Overview of work function and maximum atomic spin moment in films with (001) faces

For 12 films with (001) faces, the work function and maximum atomic spin moment were calculated with PBEsol using VASP, and the results are given below.

```
crystal	crystal structure	film	work function (eV)	max. spin moment of an atom (μB)
Mn2Fe3(001)	C2/m	8.8 Å	4.1	3.411
LiCu2F5(001)	Cmcm	14.6 Å	7.4	0.734
Ni(001)	–	10 Å, Ni at the surface	5.1	0.717
Ni3Pt2(001)	C2/m	4.1 Å	5.0	0.896
FeCo2(001)	Cmcm	6.1 Å	5.1	2.662
Fe(001)	fcc	10.2 Å	4.9	2.597
CrSb2(001)	Pnnm	7.8 Å	4.3	3.418
Fe2Ni3(001)	–	9 Å, Fe at the surface	4.8	2.712
CrF2(001)	P2_1/c	9.4 Å	4.4	3.775
VCr2O6(001)	P4_2/mnm	4.3 Å	4.6	2.059
CrAl2FeGe2(001)	P-4m2	11.5 Å	4.4	1.911
EuO(001)	rock salt	9.9 Å	2.2	6.577
```

Of all entries, LiCu2F5(001) has the largest work function, 7.4 eV, and EuO(001) the smallest, 2.2 eV. Most crystals with a larger maximum atomic spin moment show a smaller work function, although the pattern is not strict. Compare FeCo2(001) and CrAl2FeGe2(001): the maximum atomic spin moment is 2.662 μB for FeCo2(001) and 1.911 μB for CrAl2FeGe2(001), yet the work function of FeCo2(001), 5.1 eV, is larger than that of CrAl2FeGe2(001), 4.4 eV.